Electron affinity, minimum direct gap and ionisation energy of sheets that contain tellurium

The 8 sheets that contain tellurium in the table are listed with their electron affinity, minimum direct gap and ionisation energy. These were obtained from calculations with HSEsol in VASP. The crystal structures had been relaxed with rev-vdW-DF2 beforehand.

```
crystal                        form  electron affinity (eV)  minimum direct gap (eV)  ionisation energy (eV)
WTe2                   single layer                    3.50                      1.6                   5.101
GeBi2Te4                   2 layers                    4.30                      1.0                   5.279
GeSnSb4Te8             single layer                    4.25                      1.0                   5.055
SnSb2Te4                   2 layers                    4.44                      0.5                   4.959
PbSb2Te4               single layer                    4.37                      1.3                   5.459
Mo2Te3Se                   2 layers                    3.67                      1.5                   5.006
MoTe2       turned 180°, Te over Te                    3.74                      1.7                   5.304
SnTe                   single layer                    3.89                      1.1                   4.713
```

Highest value of electron affinity: SnSb2Te4, 4.44 eV. Lowest value: WTe2, 3.50 eV. The minimum direct gap tends to fall as the electron affinity rises. An exception: PbSb2Te4, with a larger electron affinity than GeSnSb4Te8 (4.37 eV against 4.25 eV), has a minimum direct gap of 1.3 eV, which is larger than the 1.0 eV of GeSnSb4Te8. The 3 crystals that contain antimony have a mean electron affinity of 4.35 eV. The others have a mean of 3.82 eV.